Calculated transverse speed of sound, band gap, elastic constant C11 and volume per atom of crystals of three elements

Below are 10 crystals of three elements with their transverse speed of sound, band gap, elastic constant C11 and volume per atom. The values come from calculations with r2SCAN, run in VASP.

```
crystal,transverse speed of sound (km/s),band gap (eV),C11 (GPa),volume per atom (Å³)
AlCuSe2 (I-42d),2.567,1.5,97.18,21.60
AgGaS2 (P3m1),1.970,1.2,111.89,18.84
CdSiSb2 (I-42d),2.224,0.5,76.86,30.40
Ga3SbAs2 (I-4m2),2.753,0.4,125.94,24.73
ScNiBi (half-Heusler),2.648,0.2,186.75,20.02
La2PN (P4/mmm),3.174,0.0,162.44,23.60
HgCdSe2 (P4/mmm),1.735,0.0,102.61,23.40
Nb4CN3 (Pm-3m),4.439,0.0,656.06,10.86
KCdBi (P4/nmm),1.391,0.0,45.93,33.96
Hf3InN4 (Pm-3m),3.211,0.0,482.54,11.92
```

Crystals with a higher elastic constant C11 mostly have a higher transverse speed of sound. Compare AgGaS2 and AlCuSe2. AgGaS2 has a higher elastic constant C11, 111.89 GPa against 97.18 GPa. Yet its transverse speed of sound is lower, 1.970 km/s against 2.567 km/s. Among the crystals, 3 contain nitrogen. On average, their transverse speed of sound is 3.608 km/s. The remaining crystals average 2.184 km/s.